Calculated density of states near the Fermi level and Fermi velocity, crystals that contain manganese

The density of states near the Fermi level and Fermi velocity given here for 10 crystals that contain manganese came from WC calculations run in FLEUR. The structures used here had first been relaxed with LDA. The mean atomic mass in the table was not a result of the calculations but followed from the formula.

```
crystal            DOS within 0.2 eV of the Fermi level (states/eV per atom)  mean atomic mass (u)  mean Fermi velocity (×10⁵ m/s)
MnNi2 (CdI2 type)                                                       1.63                  57.4                            2.66
MnFe3 (R-3m)                                                            1.17                  55.6                            2.90
TaMnAlRu (F-43m)                                                        0.85                  91.0                            2.38
TaMnAlNi (F-43m)                                                        0.75                  80.4                            2.98
MnCo2 (CdI2 type)                                                       1.48                  57.6                            2.96
MnCoAgSn (F-43m)                                                        0.80                  85.1                            3.72
MnNi (R-3m)                                                             1.57                  56.8                            2.93
MnFe2 (CdI2 type)                                                       1.56                  55.5                            3.06
MnRh (P4/mmm)                                                           1.00                  78.9                            4.91
TaMnAlPt (F-43m)                                                        0.79                 114.5                            2.52
```

- The density of states near the Fermi level ranged from 0.75 states/eV per atom for TaMnAlNi to 1.63 states/eV per atom for MnNi2.
- A higher mean atomic mass tended to go with a lower density of states near the Fermi level in this table.
- Not every pair followed it. MnNi2 had a higher mean atomic mass than MnFe3 (57.4 u against 55.6 u), but a density of states near the Fermi level of 1.63 states/eV per atom, which was higher than the 1.17 states/eV per atom of MnFe3.
- MnFe3 and MnFe2 had nearly the same mean atomic mass (55.6 u and 55.5 u) but clearly different densities of states near the Fermi level (1.17 states/eV per atom and 1.56 states/eV per atom).
- The 3 crystals that contain tantalum averaged 0.80 states/eV per atom in density of states near the Fermi level, while all other crystals averaged 1.32 states/eV per atom.